## Crystals that contain calcium: mean nearest-neighbour distance, formation energy, elastic constant C11 and elastic constant C12

Here we compare 11 crystals that contain calcium. We calculate their mean nearest-neighbour distance, formation energy, elastic constant C11 and elastic constant C12 with SevenNet-0, using SevenNet.

```json
[
  {"crystal": "CaSc2CO2", "structure": "I4/mmm", "mean nearest-neighbour distance (Å)": 2.239, "formation energy (eV/atom)": -2.07, "C11 (GPa)": 157.05, "C12 (GPa)": 109},
  {"crystal": "Ca2ZnO3", "structure": "P-6m2", "mean nearest-neighbour distance (Å)": 2.231, "formation energy (eV/atom)": -2.35, "C11 (GPa)": 117.61, "C12 (GPa)": 89},
  {"crystal": "CaSn2PbO6", "structure": "P4/mmm", "mean nearest-neighbour distance (Å)": 2.207, "formation energy (eV/atom)": -1.76, "C11 (GPa)": 284.70, "C12 (GPa)": 86},
  {"crystal": "CaAg2SiO4", "structure": "I-42m", "mean nearest-neighbour distance (Å)": 1.925, "formation energy (eV/atom)": -1.81, "C11 (GPa)": 120.67, "C12 (GPa)": 69},
  {"crystal": "CaTiBePb2", "structure": "P4/nmm", "mean nearest-neighbour distance (Å)": 2.761, "formation energy (eV/atom)": 0.00, "C11 (GPa)": 63.76, "C12 (GPa)": 54},
  {"crystal": "Ca2SbF", "structure": "P4/mmm", "mean nearest-neighbour distance (Å)": 2.653, "formation energy (eV/atom)": -2.05, "C11 (GPa)": 65.06, "C12 (GPa)": 41},
  {"crystal": "Ca2ClF3", "structure": "R3m", "mean nearest-neighbour distance (Å)": 2.382, "formation energy (eV/atom)": -3.52, "C11 (GPa)": 89.09, "C12 (GPa)": 35},
  {"crystal": "CaSe", "structure": "rock salt", "mean nearest-neighbour distance (Å)": 2.982, "formation energy (eV/atom)": -2.03, "C11 (GPa)": 86.02, "C12 (GPa)": 24},
  {"crystal": "CaMgGe", "structure": "half-Heusler", "mean nearest-neighbour distance (Å)": 2.943, "formation energy (eV/atom)": -0.48, "C11 (GPa)": 81.97, "C12 (GPa)": 20},
  {"crystal": "SrCaBi", "structure": "I4/mmm", "mean nearest-neighbour distance (Å)": 3.279, "formation energy (eV/atom)": -0.72, "C11 (GPa)": 33.23, "C12 (GPa)": 17},
  {"crystal": "Ca3GeAs", "structure": "Pm-3m", "mean nearest-neighbour distance (Å)": 2.988, "formation energy (eV/atom)": -0.58, "C11 (GPa)": 77.60, "C12 (GPa)": 8}
]
```

Crystals with a larger mean nearest-neighbour distance mostly have a lower elastic constant C12. CaSc2CO2 and CaAg2SiO4 break the tendency. The mean nearest-neighbour distance is larger for CaSc2CO2 (2.239 Å, against 1.925 Å), while the elastic constant C12 is higher for CaSc2CO2 (109 GPa, against 69 GPa). If we take the 4 crystals that contain oxygen, their elastic constant C12 averages 88 GPa. The rest average 28 GPa. Of all entries, CaSc2CO2 shows the highest elastic constant C12 (109 GPa), while Ca3GeAs shows the lowest elastic constant C12 (8 GPa).